## A table of mean nearest-neighbour distance, surface energy and minimum direct gap for films with (10-10) faces

The table below lists the mean nearest-neighbour distance, surface energy and minimum direct gap of 18 films with (10-10) faces. All values were calculated with PBEsol in VASP 6.6.1.

\begin{tabular}{lrrrrr}
\hline
crystal & crystal structure & film & mean nearest-neighbour distance (Å) & surface energy (J/m²) & minimum direct gap (eV) \\
\hline
Sn3Te2Se(10-10) & P-3m1 & 7.6 Å & 2.88 & 0.37 & 0.551 \\
CuScO2(10-10) & R-3m & 5.5 Å & 1.82 & 1.37 & 0.901 \\
BP(10-10) & wurtzite & 5.5 Å & 1.87 & 1.63 & 1.600 \\
AgCl(10-10) & wurtzite & 10.9 Å & 2.49 & 0.01 & 1.504 \\
Sc2GaN3(10-10) & P-3m1 & 8.1 Å & 2.02 & 2.86 & 0.933 \\
ScAl2Ga3N6(10-10) & P31m & 4.8 Å & 1.85 & 2.15 & 1.730 \\
Ga3As2P(10-10) & P6\_3mc & 3.4 Å & 2.35 & 0.53 & 1.760 \\
MgCdO2(10-10) & R-3m & 5.4 Å & 1.99 & 1.63 & 0.284 \\
ScGaN2(10-10) & R-3m & 3.6 Å & 1.97 & 1.79 & 1.337 \\
LiSbTe2(10-10) & P-3m1 & 11.1 Å & 2.89 & 0.38 & 1.006 \\
ZnSe(10-10) & P6\_3mc & 10.4 Å & 2.38 & 0.48 & 1.415 \\
MgZnCdTe3(10-10) & P6\_3mc & 7.7 Å & 2.68 & 0.26 & 1.658 \\
LiAuF6(10-10) & R-3 & 5.8 Å & 1.84 & 0.54 & 0.725 \\
MgTe(10-10) & P6\_3mc & 3.9 Å & 2.71 & 0.31 & 2.837 \\
Pb3Te2Se(10-10) & P-3m1 & 7.8 Å & 2.96 & 0.43 & 0.633 \\
BeO(10-10) & wurtzite & 7.0 Å & 1.57 & 1.50 & 5.689 \\
CdSe(10-10) & wurtzite & 7.5 Å & 2.57 & 0.29 & 1.319 \\
MgO(10-10) & wurtzite & 5.7 Å & 1.90 & 1.36 & 3.075 \\
\hline
\end{tabular}

If we compare the mean nearest-neighbour distance with the minimum direct gap, no clear pattern appears. Knowing one of them here does not tell us much about the other. If we pick out the 4 crystals that contain oxygen, their mean minimum direct gap comes to 2.487 eV. The others have a mean minimum direct gap of 1.358 eV.